## Change in volume per atom and gap between filled and empty levels of point defects in crystals that contain caesium

The table below lists the change in volume per atom and gap between filled and empty levels of 9 point defects in crystals that contain caesium, calculated with r2SCAN in the unnamed plane-wave code.

| crystal | crystal structure | defect | change in volume (%) | gap between filled and empty levels (eV) |
|---|---|---|---|---|
| Cs2SeBr6 | Fm-3m | Ca-doped, cell of 36 atoms | -1.5 | 0.000 |
| CsFeS2 | Immm | P-doped, cell of 32 atoms | -0.1 | 0.090 |
| Cs2PdC2 | P-3m1 | B-doped, cell of 30 atoms | 1.4 | 0.000 |
| Cs2YAgF6 | Fm-3m | Au-doped, cell of 40 atoms | 0.7 | 2.431 |
| Cs3K2AgSb2 | R-3m | Au-doped, cell of 32 atoms | -0.3 | 1.507 |
| Cs2TeCl6 | Fm-3m | Bi-doped, cell of 36 atoms | -0.2 | 0.000 |
| Cs4AgAu3O4 | Fmm2 | Co-doped, cell of 36 atoms | -0.6 | 0.543 |
| Cs2O | Pnnm | Cl-doped, cell of 24 atoms | 13.5 | 0.000 |
| Cs2MnTe2 | C2/c | Ag-doped, cell of 30 atoms | 0.3 | 0.068 |

The 3 crystals that contain silver have a mean gap between filled and empty levels of 1.494 eV, while the remaining ones average 0.026 eV. Comparing the gap between filled and empty levels with the change in volume per atom, we find no clear pattern connecting the two for these crystals.